# Calculated effective hole mass, density, effective electron mass and formation energy across crystals that contain aluminium

Below are 13 crystals that contain aluminium. For each one the table gives the effective hole mass, density, effective electron mass and formation energy, as calculated with PBE in VASP.

```
crystal,structure,hole mass (mₑ),density (g/cm³),electron mass (mₑ),formation energy (eV/atom)
YAlGaN3,P2_1,1.4,4.82,0.69,-1.11
AlGa3In2P6,Pm,0.2,3.99,0.10,-0.37
YAl2N3,Cm,2.7,3.98,0.27,-1.29
Al2In2SbAs2P,P1,0.4,4.50,0.05,-0.29
Sc2AlGaN4,Cm,0.4,4.83,0.41,-1.18
AlGaBP3,Pm,0.3,3.16,0.48,-0.29
Sc4AlGaN6,Pmmn,0.4,4.61,0.35,-1.40
Ti2AlPd2P,R3m,0.8,5.89,2.07,-0.61
LuYAl2O6,I-42m,1.0,6.78,0.73,-3.28
Al5Sb3As2,I-4m2,0.2,3.93,0.11,-0.27
AlGa2P2N,Cm,0.5,3.88,0.12,-0.44
TiAl2PbO6,R32,1.8,6.32,1.63,-2.35
Sc4Al2GaN7,I4mm,0.4,4.51,0.24,-1.35
```

On the whole, formation energy and density pull in opposite directions here: where the formation energy is higher, the density is usually lower. Exceptions exist. Take Ti2AlPd2P: its formation energy, −0.61 eV/atom, is higher than that of Sc4Al2GaN7, −1.35 eV/atom. Yet its density, 5.89 g/cm³, is higher than that of Sc4Al2GaN7, 4.51 g/cm³.

Al2In2SbAs2P also breaks the pattern relative to AlGa2P2N. With −0.29 eV/atom, its formation energy is higher than the −0.44 eV/atom of AlGa2P2N, while its density is higher, at 4.50 g/cm³ compared with 3.88 g/cm³. At the top end of the formation energy range sits Al5Sb3As2 with −0.27 eV/atom, and at the bottom end sits LuYAl2O6 with −3.28 eV/atom. On average, the formation energy is −0.40 eV/atom for the 5 crystals that contain phosphorus, and −1.53 eV/atom for the others. PBE usually gives volumes slightly larger than measured, so densities come out slightly too low.